Crystals that contain carbon: longitudinal speed of sound, transverse speed of sound, density of states near the Fermi level and Poisson's ratio from calculations

Each row is one of 11 crystals that contain carbon, and the columns give the longitudinal speed of sound, transverse speed of sound, density of states near the Fermi level and Poisson's ratio. The numbers are calculated, using PBEsol as implemented in VASP 6.6.1.

```
crystal            longitudinal speed of sound (km/s)  transverse speed of sound (km/s)  DOS within 0.2 eV of the Fermi level (states/eV per atom)  Poisson's ratio
TiSi2C3 (P3m1)                                   9.41                              4.83                                                        0.3             0.32
Zn2Ni6C (Fm-3m)                                  6.07                              3.12                                                        0.2             0.32
Si3C (Cmcm)                                      8.49                              4.55                                                        0.2             0.30
Hf2RuC (P6_3/mmc)                                5.02                              2.69                                                        0.6             0.30
Ta2C (CdI2 type)                                 5.57                              3.12                                                        0.2             0.27
Hf2NbCN2 (I4mm)                                  6.65                              3.88                                                        0.3             0.24
HfWC2 (P4/mmm)                                   6.46                              3.83                                                        0.3             0.23
Zr3CN2 (I4/mmm)                                  8.27                              4.93                                                        0.3             0.22
Nb3VC4 (Pm-3m)                                   9.09                              5.46                                                        0.4             0.22
Zr2CN (P4/mmm)                                   8.37                              5.05                                                        0.3             0.21
Zr4C3N (Pm-3m)                                   8.43                              5.16                                                        0.2             0.20
```

- If you scan the longitudinal speed of sound column, the top value belongs to TiSi2C3 with 9.41 km/s and the bottom value to Hf2RuC with 5.02 km/s.
- As a rough pattern, crystals with a higher longitudinal speed of sound also tend to have a higher transverse speed of sound, though not every pair follows it.
- Not every pair fits. For TiSi2C3 the longitudinal speed of sound is 9.41 km/s and for Zr4C3N it is 8.43 km/s, so TiSi2C3 is ahead there. Its transverse speed of sound, however, is lower: 4.83 km/s for TiSi2C3, 5.16 km/s for Zr4C3N.
- There is a further exception when you compare Si3C with Zr3CN2. The longitudinal speed of sound of Si3C is higher (8.49 km/s versus 8.27 km/s). Its transverse speed of sound is nevertheless lower, 4.55 km/s against 4.93 km/s for Zr3CN2.
- The 3 crystals that contain hafnium have a mean longitudinal speed of sound of 6.04 km/s. For the rest, the mean is 7.96 km/s.